# The density of states near the Fermi level and maximum atomic spin moment of point defects in crystals that contain cobalt

The table below lists the density of states near the Fermi level and maximum atomic spin moment of 12 point defects in crystals that contain cobalt, all calculated with PBEsol in the unnamed code.

```
crystal    crystal structure                                      defect  DOS within 0.4 eV of the Fermi level (states/eV per atom)  max. spin moment of an atom (μB)
CoSn2                 I4/mcm                Co vacancy, cell of 23 atoms                                                      0.560                             0.142
HfCoNiSi2              I-4m2         Si-on-Co antisite, cell of 25 atoms                                                      0.557                             0.180
GaCo               CsCl type                  Ir-doped, cell of 32 atoms                                                      0.592                             0.208
CoSi2               fluorite         Co-on-Si antisite, cell of 24 atoms                                                      0.412                             0.516
Co6Ru                   C2/m                                    16.7% Al                                                      1.317                             1.401
Co                       hcp                                    4.17% Ge                                                      1.015                             1.619
Co5Ni4                I4/mmm  close pair of Au dopants, cell of 27 atoms                                                      1.092                             1.721
La2Co3                  Cmce                                    16.7% Fe                                                      1.089                             1.760
FeCo5                  P-6m2                                    2.22% Ni                                                      1.195                             2.145
MnGaCo2              Heusler                  Ti-doped, cell of 32 atoms                                                      0.573                             2.642
MnAlCo2              Heusler                                      25% Ni                                                      0.514                             2.837
MnCo2Si              Heusler                  Ga-doped, cell of 32 atoms                                                      0.387                             2.906
```

Looking down the column, Ga-doped MnCo2Si has the largest maximum atomic spin moment in the table (2.906 μB), while the Co vacancy in CoSn2 has the smallest (0.142 μB). A first guess might be that density of states near the Fermi level and maximum atomic spin moment go together, but in this table they show no clear relation.